Listed below are 16 crystals that contain lithium with their volume per atom and minimum direct gap. All values were calculated with optB88-vdW in SIESTA.

```
crystal,structure,volume per atom (Å³),minimum direct gap (eV)
LiH2N,P4_2/ncm,7.3,3.4
LiCuO2,C2/m,9.6,0.5
Li2MoGeO6,R-3,9.9,2.4
Li5TaO5,C2/m,10.0,3.8
LiScH2F2,R3m,10.7,3.1
Li2TaNbO6,R3,10.8,3.4
Li2WO4,spinel,11.0,4.5
LiGaO2,P4_12_12,11.7,3.1
Li2NbBiO6,R3,12.2,1.1
NaLiCrO4,Cmcm,12.7,2.6
NaLiTaNbO6,C2,13.1,3.8
KLiTaNbO6,C2,13.8,3.7
Li2CuCl3,P-3m1,17.1,2.7
Li3Sb,P6_3/mmc,20.0,1.9
Li2Te,antifluorite,23.5,3.2
LiBiCl4,C2/m,25.0,2.7
```

Of all crystals listed, Li2WO4 has the largest minimum direct gap, at 4.5 eV, and LiCuO2 the smallest, at 0.5 eV. No clear relation between the minimum direct gap and the volume per atom can be seen in this table. The 4 crystals that contain tantalum have a mean minimum direct gap of 3.7 eV, and the others one of 2.6 eV.